# Point defects in crystals that contain palladium: change in volume per atom and distance to the site's neighbours

The following table contains calculated values of the change in volume per atom and distance to the site's neighbours for 11 point defects in crystals that contain palladium. The calculations were carried out in UPET with PET-MAD-S 1.6.

```
crystal	crystal structure	defect	change in volume (%)	mean distance to neighbours (Å)
PdSeS	Pca2_1	Te-doped, cell of 24 atoms	4.1	2.528
In2Cu3Pd3	Pmm2	16.7% Au	2.5	2.762
PdSi	Pnma	25% Ga	1.4	2.622
CuAg4PdSn2	Pm	Au-doped, cell of 32 atoms	0.9	2.960
InPd5P	P4/mmm	16.7% As	0.7	2.479
HfPdSi	Pnma	25% Sc	0.6	3.049
TiPdSi2	P4/mmm	25% Ga	0.5	2.728
InPd	R-3m	Sn-doped, cell of 32 atoms	0.2	2.983
PdSb	NiAs type	Pt-doped, cell of 32 atoms	0.1	2.782
Cu3Pd	Cu3Au type	Zn-doped, cell of 32 atoms	-0.1	2.569
Pd2Ge	P-62m	Ga-doped, cell of 27 atoms	-0.2	2.645
```

Within this table, the distance to the site's neighbours gives no clear indication of the change in volume per atom. Although the distance to the site's neighbours of In2Cu3Pd3 with 16.7% Au (2.762 Å) is close to that of Pt-doped PdSb (2.782 Å), their change in volume per atom differs clearly: 2.5 % against 0.1 %. The change in volume per atom ranges from -0.2 % for Ga-doped Pd2Ge to 4.1 % for Te-doped PdSeS.